# Band gap and formation energy of crystals that contain lithium

For 12 crystals that contain lithium we calculated the band gap and formation energy with PBEsol, using VASP 6.6.1, and collected the results in the table below.

| crystal | band gap (eV) | formation energy (eV/atom) |
|---|---|---|
| LiScHf2O6 (Pmm2) | 3.364 | -3.1960 |
| K4LiF5 (R-3m) | 6.124 | -2.6899 |
| NaLi2CuO2 (I4mm) | 2.357 | -1.3960 |
| LiNiO2 (C2/m) | 0.000 | -1.3582 |
| LiTaS3 (R3c) | 0.586 | -0.9975 |
| LiCuBr2 (Pmn2_1) | 1.408 | -0.9937 |
| SrLi2Ta2Se7 (I4/mmm) | 0.000 | -0.8836 |
| LiCu3O2 (R-3m) | 1.236 | -0.7639 |
| Li4PbP2 (R-3m) | 0.000 | -0.3710 |
| Li3Pb (Fm-3m) | 0.000 | -0.3520 |
| CsLiGe2 (Imm2) | 0.153 | 0.1517 |
| LiTlFe2 (P6_3/mmc) | 0.000 | 0.4340 |

Across the table, a higher formation energy tends to go with a smaller band gap. Compare LiCu3O2 with LiNiO2. Although LiCu3O2 has the higher formation energy (-0.7639 eV/atom, against -1.3582 eV/atom), its band gap of 1.236 eV is larger than the 0.000 eV of LiNiO2.